# Distance to the site's neighbours, density of states near the Fermi level, change in volume per atom and substitution energy of point defects in crystals that contain niobium

The table below gives calculated values of the distance to the site's neighbours, density of states near the Fermi level, change in volume per atom and substitution energy for 10 point defects in crystals that contain niobium. All calculations used LDA as implemented in Quantum ESPRESSO.

```
crystal,crystal structure,defect,mean distance to neighbours (Å),DOS within 0.4 eV of the Fermi level (states/eV per atom),change in volume (%),substitution energy (eV)
TiNbPb2O6,P4/mmm,"Bi-doped, cell of 40 atoms",2.20,0.22,5.2,7.861
Ti2Nb2CN3,I4/mmm,"P-doped, cell of 32 atoms",2.34,0.42,3.3,3.602
TaNbCN,R3m,"Cl-doped, cell of 28 atoms",2.53,0.38,3.1,2.387
NbCrAlC,P6_3mc,"Cl-doped, cell of 32 atoms",2.31,0.60,2.7,2.159
Ta3Nb2,C2/m,"Hf-doped, cell of 25 atoms",2.87,1.28,0.7,0.275
SrNbO3,P4/mbm,"F-doped, cell of 30 atoms",2.13,0.26,0.7,1.145
Nb2Cr2CN,P4mm,"Co-doped, cell of 24 atoms",1.88,0.56,-0.2,0.698
TaNb3CN3,P4mm,"W-doped, cell of 32 atoms",2.18,0.41,-0.3,2.036
BaNbO3,P6_3/mmc,"La-doped, cell of 30 atoms",2.89,0.23,-0.8,0.166
HfNbCN,R3m,"Mo-doped, cell of 28 atoms",2.22,0.32,-0.9,2.686
```

Comparing the distance to the site's neighbours with the substitution energy across the table reveals no clear trend.

All defects considered are neutral. Their energies are given for atoms exchanged with the pure elements.